Crystals of three elements: maximum zone-centre phonon frequency without LO shift, formation energy and minimum optical phonon frequency

Here are 9 crystals of three elements, each with its maximum zone-centre phonon frequency without LO shift, formation energy and minimum optical phonon frequency. None of these numbers is measured. They come from SevenNet-l3i5 calculations that I ran in SevenNet.

```
crystal	structure	max. phonon at Γ, no LO shift (cm⁻¹)	formation energy (eV/atom)	min. optical phonon at Γ (cm⁻¹)
Ca2ZrO4	I4/mmm	631.92	-3.0164	-139.4
ScNbO4	I-4m2	633.59	-2.9808	-45.6
Y2Br3N	Ibam	582.60	-1.8728	-44.4
Zr2Hf3C5	Immm	581.82	-0.9441	96.8
Zn3TeSe2	Imm2	201.68	-0.6251	52.8
Na2OsS4	P-62m	359.56	-0.4287	-33.5
MgSiAs2	I-42d	355.25	-0.3142	71.7
AlCoCu2	Cmmm	367.79	-0.0904	119.5
Si5Ge6Pb	C2	347.24	0.0856	65.3
```

As a rule of thumb, the formation energy and the maximum zone-centre phonon frequency without LO shift pull in opposite directions here: where the formation energy is higher, the maximum zone-centre phonon frequency without LO shift tends to be lower. AlCoCu2 and Zn3TeSe2 break the pattern. With -0.0904 eV/atom, AlCoCu2 has the higher formation energy (against -0.6251 eV/atom for Zn3TeSe2), while its maximum zone-centre phonon frequency without LO shift of 367.79 cm⁻¹ is higher than the 201.68 cm⁻¹ of Zn3TeSe2. If I sort the table by maximum zone-centre phonon frequency without LO shift, ScNbO4 comes out on top at 633.59 cm⁻¹ and Zn3TeSe2 at the bottom at 201.68 cm⁻¹.

A word on reading the table: negative entries are really imaginary frequencies, and any such entry means the crystal is not stable in this arrangement.